We calculated elastic constant C12, elastic constant C44, lattice parameter a and elastic constant C11 for 14 crystals of space group F-43m that contain ruthenium. The runs used PET-OMat-S in UPET. Results are in the table.

```
crystal	C12 (GPa)	C44 (GPa)	a (Å)	C11 (GPa)
CoNi2Ru	208.02	127.8	5.75	138
CoNiCuRu	150.85	108.7	5.78	132
AlCoNiRu	174.31	131.8	5.82	216
TiCoNiRu	185.83	102.6	5.91	177
NiCuRhRu	240.24	105.5	5.91	144
NiCuIrRu	275.40	106.8	5.94	151
AlNiRhRu	178.75	140.7	5.94	252
NiCuRuMo	244.49	95.0	5.96	178
TaCoNiRu	232.83	105.6	6.02	169
HfCoNiRu	181.53	77.6	6.10	163
MnGaPtRu	151.96	107.0	6.10	252
AlAgRhRu	161.43	88.0	6.18	203
AlAgPtRu	162.74	74.8	6.23	203
AlGaRu4O8	136.96	15.5	8.51	300
```

The trend is negative. Crystals whose lattice parameter a is larger usually show a lower elastic constant C44. Compare MnGaPtRu and TiCoNiRu. Lattice parameter a: 6.10 Å and 5.91 Å. Elastic constant C44: 107.0 GPa and 102.6 GPa. So MnGaPtRu has the larger lattice parameter a but the higher elastic constant C44. Grouped by whether they contain nickel: mean lattice parameter a is 5.91 Å for the 10 that do and 6.75 Å for those that do not.